**The lattice parameter c and band gap of crystals with the wurtzite structure**

Calculations with rSCAN in GPAW 26.7.0 give the lattice parameter c and band gap for each of the 10 crystals with the wurtzite structure in the table.

```
crystal   c (Å)  band gap (eV)
GePb     7.3510           0.00
GeSn     7.1155           0.00
CdS      6.7527           1.59
GaAs     6.6018           0.92
GaP      6.3646           1.72
BP       5.2907           1.20
GaN      5.2262           2.32
MgO      5.0270           4.23
AlN      4.9791           4.95
BN       4.1978           5.75
```

The band gap mostly runs against the lattice parameter c: crystals with a larger lattice parameter c generally show a smaller band gap. Compare CdS with GaAs: the lattice parameter c is larger for CdS (6.7527 Å) than for GaAs (6.6018 Å), while the band gap of CdS (1.59 eV) is larger than that of GaAs (0.92 eV). This is an exception to the tendency.